## Calculated mean nearest-neighbour distance and surface energy of films that contain phosphorus

We calculated the mean nearest-neighbour distance and surface energy of 9 films that contain phosphorus with PET-OMat-S as implemented in UPET, and the values are collected in the table.

\begin{tabular}{lrrrr}
\hline
crystal & crystal structure & film & mean nearest-neighbour distance (Å) & surface energy (J/m²) \\
\hline
Ga5Sb2As2P(11-20) & R3m & 8.2 Å & 2.4837 & 0.442 \\
Al2GaAs2P(010) & Imm2 & 6.0 Å & 2.4118 & 0.767 \\
Ga5As2P3(100) & C2 & 8.7 Å & 2.4414 & 0.962 \\
BaFe2P2(100) & I4/mmm & 7.6 Å & 2.4106 & 1.294 \\
ScMnNi2P2(010) & Pmc2\_1 & 6.9 Å & 2.3318 & 1.568 \\
Al4SbAsP2(11-20) & R3m & 6.1 Å & 2.4108 & 0.686 \\
AgP2(001) & P2\_1/c & 14.5 Å & 2.2812 & 0.850 \\
WP2(110) & C2/m & 8.7 Å & 2.3752 & 1.295 \\
Cs4PBr(11-20) & R-3m & 9.4 Å & 3.4677 & 0.092 \\
\hline
\end{tabular}

When the crystals were compared pairwise, the one with the larger mean nearest-neighbour distance usually had the lower surface energy. An exception was Ga5As2P3(100), whose mean nearest-neighbour distance of 2.4414 Å exceeded the 2.4108 Å of Al4SbAsP2(11-20), while its surface energy of 0.962 J/m² was higher than the 0.686 J/m² of Al4SbAsP2(11-20).